**Calculated minimum optical phonon frequency, formation energy, maximum zone-centre phonon frequency without LO shift and volume per atom for crystals that contain indium**

Below you will find minimum optical phonon frequency, formation energy, maximum zone-centre phonon frequency without LO shift and volume per atom of 14 crystals that contain indium. The numbers come from PET-OMat-S+D3(BJ) calculations run in UPET.

```
crystal,min. optical phonon at Γ (cm⁻¹),formation energy (eV/atom),"max. phonon at Γ, no LO shift (cm⁻¹)",volume per atom (Å³)
GaIn2N3 (Immm),-144.4,0.0667,535.0,11.7
InB3N4 (Imm2),-306.9,-0.1481,1612.1,11.6
In4As3P (R3m),34.4,-0.1655,305.8,27.8
In2Te5 (I4/m),37.7,-0.2027,187.0,33.5
GaIn3Te4 (P3m1),19.4,-0.2816,233.7,33.7
Al2InSbP2 (Imm2),58.4,-0.2820,432.9,24.3
Ga3In2P5 (R3m),39.9,-0.2839,381.1,22.3
AlGaIn2P4 (P-4m2),58.9,-0.3250,428.3,22.7
GaInTeSe (Cm),35.2,-0.3709,266.8,30.3
In2AgAuS4 (P222_1),-29.4,-0.4115,324.4,24.1
YAl2InN4 (P4/mmm),-235.6,-0.7898,757.5,11.4
CsInS3 (P2_1/c),27.2,-0.8348,460.3,31.8
YAl2InN4 (Pmm2),-228.1,-0.9739,678.7,10.9
Y2Sc2InN5 (C2/m),119.7,-1.5664,588.9,12.8
```

In most cases a larger volume per atom goes along with a lower maximum zone-centre phonon frequency without LO shift. CsInS3 and In2AgAuS4 are a case where it does not hold. CsInS3 has 31.8 Å³ for volume per atom and In2AgAuS4 has 24.1 Å³, yet the maximum zone-centre phonon frequency without LO shift of CsInS3 is higher, at 460.3 cm⁻¹ against 324.4 cm⁻¹. The same kind of exception shows up for InB3N4 and YAl2InN4 (Pmm2). Although InB3N4 has the larger volume per atom of the two (11.6 Å³ vs. 10.9 Å³), its maximum zone-centre phonon frequency without LO shift of 1612.1 cm⁻¹ is higher than the 678.7 cm⁻¹ of YAl2InN4 (Pmm2). Of all the crystals listed, GaIn3Te4 has the largest volume per atom (33.7 Å³) and YAl2InN4 (Pmm2) the smallest (10.9 Å³). Averaged over the 5 crystals that contain nitrogen, the volume per atom is 11.7 Å³. The others average 27.8 Å³. A quick note on the table: negative frequencies stand for imaginary ones. An imaginary frequency means the structure is not stable in this form.